The table below lists the mean nearest-neighbour distance and density of 15 crystals that contain oxygen, calculated with r2SCAN in VASP. The mean atomic mass is not a result of the calculations. It follows directly from the formula.

```json
[
  {"crystal": "BaHf2SnO6", "structure": "Pmm2", "mean nearest-neighbour distance (Å)": 2.153, "mean atomic mass (u)": 70.90, "density (g/cm³)": 8.233},
  {"crystal": "W2MoTeO12", "structure": "P1", "mean nearest-neighbour distance (Å)": 1.828, "mean atomic mass (u)": 48.95, "density (g/cm³)": 6.119},
  {"crystal": "BaPdO2", "structure": "P4/mmm", "mean nearest-neighbour distance (Å)": 2.244, "mean atomic mass (u)": 68.94, "density (g/cm³)": 7.095},
  {"crystal": "HfGe3O8", "structure": "Cmmm", "mean nearest-neighbour distance (Å)": 1.911, "mean atomic mass (u)": 43.70, "density (g/cm³)": 7.169},
  {"crystal": "HfO2", "structure": "Pa-3", "mean nearest-neighbour distance (Å)": 2.097, "mean atomic mass (u)": 70.16, "density (g/cm³)": 10.316},
  {"crystal": "Ba3ZrTi2O9", "structure": "Cmm2", "mean nearest-neighbour distance (Å)": 2.117, "mean atomic mass (u)": 49.53, "density (g/cm³)": 6.026},
  {"crystal": "TiGeO4", "structure": "P321", "mean nearest-neighbour distance (Å)": 1.768, "mean atomic mass (u)": 30.75, "density (g/cm³)": 2.632},
  {"crystal": "HfSiSn2O8", "structure": "Pmmm", "mean nearest-neighbour distance (Å)": 1.953, "mean atomic mass (u)": 47.67, "density (g/cm³)": 7.062},
  {"crystal": "Zr2HfTiO8", "structure": "P2", "mean nearest-neighbour distance (Å)": 2.007, "mean atomic mass (u)": 44.73, "density (g/cm³)": 5.501},
  {"crystal": "Hf2TiVO8", "structure": "Cm", "mean nearest-neighbour distance (Å)": 1.889, "mean atomic mass (u)": 48.65, "density (g/cm³)": 6.173},
  {"crystal": "CdO", "structure": "R3m", "mean nearest-neighbour distance (Å)": 2.203, "mean atomic mass (u)": 64.20, "density (g/cm³)": 6.457},
  {"crystal": "WSeO6", "structure": "R-3", "mean nearest-neighbour distance (Å)": 1.795, "mean atomic mass (u)": 44.85, "density (g/cm³)": 6.870},
  {"crystal": "La3BiCl4O4", "structure": "I4mm", "mean nearest-neighbour distance (Å)": 2.598, "mean atomic mass (u)": 69.29, "density (g/cm³)": 5.929},
  {"crystal": "NaLaRu2O6", "structure": "P4/mmm", "mean nearest-neighbour distance (Å)": 2.104, "mean atomic mass (u)": 46.00, "density (g/cm³)": 6.346},
  {"crystal": "AlFeBi2O6", "structure": "R3", "mean nearest-neighbour distance (Å)": 1.989, "mean atomic mass (u)": 59.68, "density (g/cm³)": 8.373}
]
```

Crystals with a larger mean nearest-neighbour distance tend to have a higher mean atomic mass as well, although the trend is not strict. Compare Zr2HfTiO8 with W2MoTeO12. The mean nearest-neighbour distance is 2.007 Å for Zr2HfTiO8 and 1.828 Å for W2MoTeO12, so it is larger for Zr2HfTiO8, yet the mean atomic mass of Zr2HfTiO8, 44.73 u, is lower than the 48.95 u of W2MoTeO12. HfO2 and Ba3ZrTi2O9 have nearly the same mean nearest-neighbour distance (2.097 Å and 2.117 Å), but clearly different mean atomic masses (70.16 u and 49.53 u). At the upper end of the mean nearest-neighbour distance values is La3BiCl4O4 with 2.598 Å. At the lower end is TiGeO4 with 1.768 Å.